# Values of density and band gap for crystals that contain hydrogen

The table lists the density and band gap of 9 crystals that contain hydrogen, calculated with PBE in VASP 6.6.1.

| crystal | density (g/cm³) | band gap (eV) |
|---|---|---|
| TlHF2 (P4/mmm) | 5.35 | 0.00 |
| NaZnH3 (cubic perovskite) | 3.03 | 0.00 |
| Ca2PbH6 (P-3m1) | 3.85 | 0.00 |
| Mn4H5 (P-42m) | 5.49 | 0.00 |
| NaHO (Pbcm) | 2.20 | 3.33 |
| LuHO2 (Pmn2_1) | 7.71 | 4.34 |
| LiHF2 (P4/mmm) | 1.57 | 0.00 |
| K2FeAuH6 (P4/mmm) | 4.50 | 0.00 |
| NaNb2HO6 (R3) | 4.14 | 2.81 |

At the extremes of density stand LuHO2 with 7.71 g/cm³ and LiHF2 with 1.57 g/cm³. The values of density and band gap in the table appear unrelated. The mean density is 3.12 g/cm³ for the 3 crystals that contain sodium and 4.75 g/cm³ for all others.